Calculated densities of states near the Fermi level of crystals of space group C2/m that contain germanium

The table lists the densities of states near the Fermi level of 13 crystals of space group C2/m that contain germanium, which we calculate with PBE in Quantum ESPRESSO. Unlike the other columns, the mean atomic mass results from the formula alone.

```
crystal    mean atomic mass (u)  DOS within 0.2 eV of the Fermi level (states/eV per atom)
GeSiC2                       31                                                       0.16
Si4Ge3                       47                                                       0.34
Ti2SiGe                      49                                                       0.55
Co2SiGe                      55                                                       0.49
FeGe                         64                                                       0.67
CoGe                         66                                                       0.57
Y2AlGe2Sn                    78                                                       0.41
W3Si4Ge2                     90                                                       0.15
TaWSi2Ge2                    94                                                       0.26
WSiGe                        95                                                       0.19
Ge3Sn4                       99                                                       0.47
Ta4Ge3                      135                                                       0.65
Pt4SiGe                     147                                                       0.26
```

Comparing the density of states near the Fermi level with the mean atomic mass, we see no consistent pattern. Among the crystals, FeGe reaches the highest density of states near the Fermi level with 0.67 states/eV per atom, while W3Si4Ge2 shows the lowest density of states near the Fermi level with 0.15 states/eV per atom.